Below are formation energy and Debye temperature of 14 crystals that contain sulfur, all computed with PET-OMAD-S using UPET.

```json
[
  {"crystal": "Mg4Zn2Te3S3 (Cm)", "formation energy (eV/atom)": -0.8856, "elastic Debye temperature (K)": 231.3},
  {"crystal": "MgZn2CdSeS3 (Cm)", "formation energy (eV/atom)": -0.8720, "elastic Debye temperature (K)": 278.4},
  {"crystal": "SiGeSe2S2 (C2)", "formation energy (eV/atom)": -0.4035, "elastic Debye temperature (K)": 215.1},
  {"crystal": "LiGaS2 (P-3m1)", "formation energy (eV/atom)": -0.9333, "elastic Debye temperature (K)": 417.8},
  {"crystal": "MgS (NiAs type)", "formation energy (eV/atom)": -1.4691, "elastic Debye temperature (K)": 506.1},
  {"crystal": "Zn4SeS3 (P-43m)", "formation energy (eV/atom)": -0.7833, "elastic Debye temperature (K)": 326.4},
  {"crystal": "GaInS3 (R32)", "formation energy (eV/atom)": -0.5517, "elastic Debye temperature (K)": 300.9},
  {"crystal": "Ti5SeS3 (Cm)", "formation energy (eV/atom)": -1.3544, "elastic Debye temperature (K)": 449.4},
  {"crystal": "Hg3SeS2 (Imm2)", "formation energy (eV/atom)": -0.1902, "elastic Debye temperature (K)": 152.7},
  {"crystal": "Zn8Te4SeS3 (I-4m2)", "formation energy (eV/atom)": -0.5455, "elastic Debye temperature (K)": 264.6},
  {"crystal": "Cd6TeSe3S2 (C2)", "formation energy (eV/atom)": -0.5470, "elastic Debye temperature (K)": 186.8},
  {"crystal": "BaCa3S4 (Pm-3m)", "formation energy (eV/atom)": -2.0852, "elastic Debye temperature (K)": 368.9},
  {"crystal": "Ag2HgSnTe3S (Cc)", "formation energy (eV/atom)": -0.1127, "elastic Debye temperature (K)": 149.3},
  {"crystal": "GaInTeS (Pmn2_1)", "formation energy (eV/atom)": -0.3688, "elastic Debye temperature (K)": 203.2}
]
```

Broadly, a crystal with a higher Debye temperature has a lower formation energy. An exception: GaInS3 has the higher Debye temperature (300.9 K against 231.3 K for Mg4Zn2Te3S3) but a higher formation energy (-0.5517 eV/atom against -0.8856 eV/atom). In a further exception, the Debye temperature of SiGeSe2S2 is higher than that of Cd6TeSe3S2, 215.1 K against 186.8 K, while its formation energy is higher, -0.4035 eV/atom against -0.5470 eV/atom. The formation energy spans from -2.0852 eV/atom for BaCa3S4 to -0.1127 eV/atom for Ag2HgSnTe3S.